The table below lists the mean nearest-neighbour distance and Fermi velocity of 11 crystals of space group R-3m, as calculated with HSE06 in the unnamed plane-wave code. The mean atomic mass listed for each crystal is fixed by its formula rather than computed.

| crystal | mean atomic mass (u) | mean nearest-neighbour distance (Å) | mean Fermi velocity (×10⁵ m/s) |
|---|---|---|---|
| InSb | 118.3 | 3.03 | 10.6 |
| HfTaC2 | 95.9 | 2.25 | 8.9 |
| InCu2N | 64.0 | 2.27 | 7.9 |
| Hf2AlC | 99.0 | 2.45 | 7.5 |
| Hf2GaC | 109.7 | 2.43 | 7.4 |
| Ti2GaC | 44.4 | 2.28 | 5.9 |
| InAuSe2 | 117.4 | 2.80 | 5.7 |
| PdRuO2 | 59.9 | 2.00 | 4.9 |
| ScVN2 | 31.0 | 2.10 | 4.5 |
| Y2C | 63.3 | 2.49 | 2.2 |
| Lu2C | 120.7 | 2.42 | 2.1 |

The mean atomic masses and Fermi velocities in the table show no consistent connection.